Using UPET and PET-MAD-S 1.6, we determined the minimum optical phonon frequency, mean nearest-neighbour distance and Young's modulus of 16 crystals of space group Fmm2. The table summarizes these results. The mean atomic mass in the table was obtained directly from the formula and not from the calculations.

```
crystal       min. optical phonon at Γ (cm⁻¹)  mean atomic mass (u)  mean nearest-neighbour distance (Å)  Young's modulus (GPa)
VWMoSi6                                153.55                 55.47                                2.559                    395
NbWMoSi6                               151.49                 60.13                                2.608                    367
ZrTa2NbSi2                             115.38                100.37                                2.632                    252
TiZnCu2Se2S2                            67.98                 57.80                                2.321                     55
W5Si9Ge                                100.33                 82.97                                2.596                    401
InRh2Ge3                                76.31                 89.75                                2.639                    121
Na2HgSnTe2S2                            18.64                 85.58                                2.614                     19
WMo3N4                                  94.45                 65.96                                2.168                    309
Cs2PtH3F3                               68.76                 57.88                                2.070                     19
ZnCu2PbSe2S2                            62.55                 77.72                                2.374                     63
W2MoSi5Ge                              143.75                 75.19                                2.589                    385
ZnRh2Ge3                                66.06                 81.52                                2.568                    121
W10Si5Ge                                96.50                128.22                                2.514                    325
ZrTa2MoSi2                             118.92                100.87                                2.607                    236
Si3Sn                                  111.92                 50.74                                2.420                     86
TaWMoSi6                               138.80                 69.92                                2.605                    370
```

The Young's modulus did not vary monotonically down the group in the series VWMoSi6 395 GPa, NbWMoSi6 367 GPa, TaWMoSi6 370 GPa. A higher Young's modulus was, as a rule, accompanied by a higher minimum optical phonon frequency.

One deviation concerned W5Si9Ge and NbWMoSi6. Although W5Si9Ge had the higher Young's modulus, with 401 GPa against 367 GPa, its minimum optical phonon frequency (100.33 cm⁻¹) was lower than that of NbWMoSi6 (151.49 cm⁻¹). The trend was likewise not followed by WMo3N4 relative to Si3Sn. The Young's modulus was 309 GPa for WMo3N4 and 86 GPa for Si3Sn, while the minimum optical phonon frequency was 94.45 cm⁻¹ for WMo3N4 and 111.92 cm⁻¹ for Si3Sn, so a higher Young's modulus was paired with a minimum optical phonon frequency that was lower. The mean Young's modulus was 365 GPa among the 7 crystals that contain tungsten and 108 GPa among the others.